We calculated the net spin moment per atom and band gap on the k-point mesh of 10 crystals of three elements with PBE+U, using VASP. The table shows the results. Gaps under 0.1 eV are given as zero.

```
crystal    structure  net moment per atom (μB)  gap on the k-point mesh (eV)
GdIn6Ni3        Pmmn                      0.72                           0.0
Mn7CdO12        Im-3                      1.35                           0.0
GdOs4B4       P4_2/n                      0.00                           0.0
EuFe10Mo2       Immm                      0.88                           0.0
K2MnF5          C2/m                      0.50                           0.9
Zn2FeF6     P4_2/mnm                      0.44                           2.1
LiFe2O3          P-1                      0.00                           2.1
Cs2V4O9       P4_2/m                      0.27                           2.4
Gd2Ge2O7       Fd-3m                      0.00                           2.6
Nb2Ni3O8        C2/c                      0.00                           2.9
```

On average, the band gap on the k-point mesh is 2.0 eV for the 5 crystals that contain oxygen and 0.6 eV for the rest. Crystals with a larger band gap on the k-point mesh mostly have a smaller net spin moment per atom. Compared with GdOs4B4, Zn2FeF6 has a larger band gap on the k-point mesh (2.1 eV against 0.0 eV) but a larger net spin moment per atom (0.44 μB against 0.00 μB), which runs against the trend.